Here we give calculated minimum direct gap and mean nearest-neighbour distance for 14 films that contain oxygen. All values come from r2SCAN runs in the unnamed code.

| crystal | crystal structure | film | minimum direct gap (eV) | mean nearest-neighbour distance (Å) |
|---|---|---|---|---|
| Cs2O(11-20) | R-3m | 6.2 Å | 1.131 | 2.6416 |
| ZnCd3O4(010) | C2/m | 6.6 Å | 0.170 | 2.0974 |
| Li2ScInO4(100) | I-4m2 | 4.2 Å | 3.239 | 2.0968 |
| CaSnO3(10-11) | R-3 | 18.2 Å | 2.827 | 2.0802 |
| Sr3Al2O6(101) | I4/mmm | 11.0 Å | 3.478 | 2.0221 |
| YTaO4(100) | P2_1 | 15.3 Å | 3.432 | 2.0105 |
| SrCaTi2O6(100) | I-42m | 5.5 Å | 3.650 | 1.9482 |
| Ga2O3(010) | Pbcn | 10.0 Å | 1.597 | 1.9073 |
| GaInO3(100) | C2/m | 12.7 Å | 2.521 | 1.9023 |
| HfGeO4(100) | Cmmm | 13.2 Å | 1.788 | 1.8991 |
| ZrTiO4(110) | C2/m | 3.7 Å | 4.283 | 1.8565 |
| Al2O3(11-20) | R-3 | 4.8 Å | 4.260 | 1.7370 |
| MgSiO3(001) | C2/m | 22.2 Å | 3.491 | 1.6913 |
| SiO2(010) | Pna2_1 | 7.1 Å | 4.359 | 1.5746 |

As the mean nearest-neighbour distance rises, the minimum direct gap mostly drops, though not in every case. Sr3Al2O6(101) runs against this trend: its mean nearest-neighbour distance is larger than that of HfGeO4(100) (2.0221 Å against 1.8991 Å), yet its minimum direct gap, at 3.478 eV, is larger than the 1.788 eV of HfGeO4(100). The mean nearest-neighbour distance of ZnCd3O4(010) is 2.0974 Å and that of CaSnO3(10-11) is 2.0802 Å, nearly equal, but the minimum direct gaps differ clearly, 0.170 eV versus 2.827 eV.